The table below lists the ionisation energy and electron affinity of 7 sheets that contain selenium. I calculated all values with optB86b-vdW in VASP. All structures were first relaxed with PBE+D3(BJ), and I used them as they were.

```
crystal            form  ionisation energy (eV)  electron affinity (eV)
WSeS           3 layers                   5.116                    4.05
WMoSe4         3 layers                   5.096                    4.16
GaSe           4 layers                   5.338                    4.31
GaInSe2        2 layers                   5.692                    4.56
GaInSeS    single layer                   5.974                    4.67
InSe           2 layers                   5.794                    4.78
BiSbTeSe2      2 layers                   5.469                    4.91
```

In most cases, the crystal with the higher ionisation energy also has the larger electron affinity. I note an exception in GaInSeS and BiSbTeSe2: GaInSeS has the higher ionisation energy (5.974 eV, against 5.469 eV for BiSbTeSe2), while its electron affinity of 4.67 eV is smaller than the 4.91 eV of BiSbTeSe2.